Calculated minimum optical phonon frequency, formation energy and elastic constant C12 of crystals of three elements

For 15 crystals of three elements, the table gives minimum optical phonon frequency, formation energy and elastic constant C12 as calculated with PET-OMat-S+D3(BJ) in UPET 0.3.1.

```
crystal       structure  min. optical phonon at Γ (cm⁻¹)  formation energy (eV/atom)  C12 (GPa)
Sc5InN6          P4/mmm                           101.64                       −1.74         86
Bi3Te2Se          P-3m1                            19.51                       −0.22         30
Zn2HgTe3           P3m1                            22.21                       −0.27         31
Ga3In2P5            R3m                            39.92                       −0.28         46
GaIn3S4            P3m1                            22.27                       −0.61         27
Ga3In2Sb5         I-4m2                            31.32                       −0.05         21
NaLi5Bi2           P3m1                            37.41                       −0.50         14
TiPdGe     half-Heusler                           214.61                       −0.61        130
Al3As2P            P3m1                            61.10                       −0.46         50
NbRuAs     half-Heusler                           201.26                       −0.42        151
CsMgSb           P4/nmm                            53.75                       −0.58          9
Al4As3P             R3m                            57.35                       −0.45         49
Mg2PI               R3m                            46.76                       −0.68         36
Bi6TeSe5           P3m1                            18.21                       −0.30         21
NbRuP      half-Heusler                           259.65                       −0.52        174
```

At the top of the range, NbRuP reaches an elastic constant C12 of 174 GPa. At the bottom stands CsMgSb with 9 GPa. The elastic constant C12 and the minimum optical phonon frequency tend to rise together: a crystal whose elastic constant C12 is higher usually has a higher minimum optical phonon frequency. Against the trend, the minimum optical phonon frequency of Zn2HgTe3 (22.21 cm⁻¹) is lower than that of CsMgSb (53.75 cm⁻¹), even though the elastic constant C12 of Zn2HgTe3 is higher, 31 GPa against 9 GPa.